The table below gives the work function and density of states near the Fermi level for 6 films with (101) faces. All numbers come from r2SCAN+rVV10 calculations run in VASP 6.6.1. The structures used here come from an earlier relaxation with PBEsol.

| crystal | crystal structure | film | work function (eV) | DOS within 0.2 eV of the Fermi level (states/eV per atom) |
|---|---|---|---|---|
| Fe2B(101) | I4/mcm | 6.4 Å | 4.2 | 0.41 |
| SrNi2Ge2(101) | I4/mmm | 11.5 Å | 4.5 | 0.63 |
| CoSn2(101) | I4/mcm | 8.2 Å | 4.4 | 0.64 |
| LaRu2P2(101) | I4/mmm | 7.5 Å | 4.7 | 0.72 |
| TlNi2Se2(101) | I4/mmm | 11.0 Å | 5.0 | 0.81 |
| NiRu(101) | P4/mmm | 10.5 Å | 5.2 | 1.31 |

Among these crystals, the density of states near the Fermi level is highest for NiRu(101), with 1.31 states/eV per atom. It is lowest for Fe2B(101), with 0.41 states/eV per atom. When the density of states near the Fermi level is higher, the work function is usually larger too. One exception can be seen when CoSn2(101) is compared with SrNi2Ge2(101). CoSn2(101) has the higher density of states near the Fermi level, 0.64 states/eV per atom against 0.63 states/eV per atom. But its work function is smaller, 4.4 eV against 4.5 eV. A mean density of states near the Fermi level of 0.92 states/eV per atom is found for the 3 crystals that contain nickel. The remaining crystals give a mean of 0.59 states/eV per atom.